## Calculated values of Fermi velocity and lattice parameter a for crystals of the Cu3Au type

Using VASP with optB86b-vdW, the Fermi velocity and lattice parameter a were calculated for 7 crystals of the Cu3Au type, and the table below presents them side by side. The mean atomic mass requires no calculation of the crystal at all, since it follows from the formula.

\begin{tabular}{lrrr}
\hline
crystal & mean Fermi velocity (×10⁵ m/s) & a (Å) & mean atomic mass (u) \\
\hline
TaCo3 & 2.6 & 3.61 & 89.4 \\
Ni3Pt & 2.3 & 3.63 & 92.8 \\
RhRu3 & 6.2 & 3.79 & 101.5 \\
FePt3 & 3.1 & 3.89 & 160.3 \\
TaW3 & 3.5 & 4.06 & 183.1 \\
TaAg3 & 2.2 & 4.12 & 126.1 \\
YSn3 & 7.0 & 4.68 & 111.3 \\
\hline
\end{tabular}

Of all the crystals in the table, YSn3 has the largest lattice parameter a, at 4.68 Å, whereas TaCo3 has the smallest lattice parameter a, at 3.61 Å. If we order the crystals by lattice parameter a, we see that those with a larger lattice parameter a mostly also have a higher mean atomic mass, though not in every case. YSn3 and FePt3 run against this tendency. YSn3 has the larger lattice parameter a (4.68 Å against 3.89 Å), while its mean atomic mass of 111.3 u is lower than the 160.3 u of FePt3.